For 8 crystals that contain oxygen we calculated the band gap, density and mean nearest-neighbour distance with LDA, running SIESTA, and the results are summarised below. Unlike the other columns, the mean atomic mass comes straight from the formula rather than from the calculations.

| crystal | structure | band gap (eV) | mean atomic mass (u) | density (g/cm³) | mean nearest-neighbour distance (Å) |
|---|---|---|---|---|---|
| LiNbO3 | R3m | 2.4 | 30 | 4.08 | 1.91 |
| BaSrHf2O6 | Imm2 | 3.8 | 68 | 8.30 | 2.16 |
| Ti2AlCuO6 | P4/mmm | 0.0 | 28 | 4.46 | 2.00 |
| ZrPbCO | P3m1 | 0.2 | 82 | 7.38 | 2.16 |
| BaSrZrHfO6 | Cm | 3.6 | 59 | 7.15 | 2.17 |
| LiInO | P4/mmm | 0.0 | 46 | 5.95 | 2.13 |
| Sr2CuI2O2 | I4/mmm | 0.0 | 75 | 5.79 | 2.52 |
| ZnSn2O3 | P4/nmm | 0.0 | 58 | 5.93 | 2.15 |

The density generally follows the mean atomic mass: where one is higher, the other is usually higher. One exception is Sr2CuI2O2, whose mean atomic mass of 75 u is higher than the 59 u of BaSrZrHfO6, whilst its density, 5.79 g/cm³, is lower than 7.15 g/cm³. Sr2CuI2O2 is less dense than BaSrZrHfO6 despite its heavier atoms, because they take up more room (21.5 Å³ per atom against 13.7 Å³). At the top end, BaSrHf2O6 reaches a density of 8.30 g/cm³, and at the bottom end LiNbO3 has 4.08 g/cm³.

As is usual with LDA, the calculated band gaps tend to be smaller than measured.